For 12 crystals that contain barium we have calculated the volume per atom and density with MACE-MPA-0, using MACE, and the results are collected in the following table.

```
crystal        structure  volume per atom (Å³)  density (g/cm³)
BaAlSi             P-6m2                 27.32             3.90
BaSrCa2Sb2O         I4mm                 29.54             4.53
BaPdF4            I4/mcm                 18.26             4.84
BaNb6O16            Amm2                 13.83             4.96
BaAl2SnO6             R3                 11.80             5.71
Ba2YZn4O8           Cmmm                 14.53             5.74
Ba2ScNbO6           Amm2                 14.71             5.74
BaRuSO2           P4/mmm                 16.90             5.94
Ba2SrTi4PbO12     I4/mmm                 12.77             6.19
Ba2YTaO6           Fm-3m                 15.59             6.82
Ba3SrHf2O8          Amm2                 16.80             6.95
BaPt5             P6/mmm                 19.95            15.43
```

The largest volume per atom in the table belongs to BaSrCa2Sb2O (29.54 Å³), the smallest to BaAl2SnO6 (11.80 Å³). Between the density and the volume per atom no clear relation can be seen in this table. It is useful to keep in mind that the density equals the mean atomic mass divided by the volume per atom. Taking the mass in u and the volume in Å³, one multiplies by 1.6605 to express the density in g/cm³. If we separate the 9 crystals that contain oxygen from the rest, the mean volume per atom is 16.27 Å³ in the first group and 21.84 Å³ in the second.